For 7 crystals of two elements, this entry gives minimum direct gaps as obtained from rSCAN calculations in GPAW 26.7.0. The geometries used here come from an earlier relaxation with r2SCAN. Only the formula is needed for the mean atomic mass, which is therefore not a result of the calculations.

| crystal | structure | minimum direct gap (eV) | mean atomic mass (u) |
|---|---|---|---|
| SiO2 | Pccn | 6.4 | 20.0 |
| SiC | zinc blende | 5.1 | 20.0 |
| NaN3 | R-3m | 4.8 | 16.3 |
| ZnF2 | rutile | 4.2 | 34.5 |
| GeO2 | Pccn | 3.9 | 34.9 |
| GaN | rock salt | 3.2 | 41.9 |
| SnO2 | Pccn | 1.2 | 50.2 |

A higher mean atomic mass goes, on the whole, with a smaller minimum direct gap. Compared with NaN3, SiO2 has a higher mean atomic mass, 20.0 u against 16.3 u. Even so, its minimum direct gap of 6.4 eV is larger than that of NaN3, 4.8 eV. The minimum direct gap ranges from 1.2 eV for SnO2 to 6.4 eV for SiO2.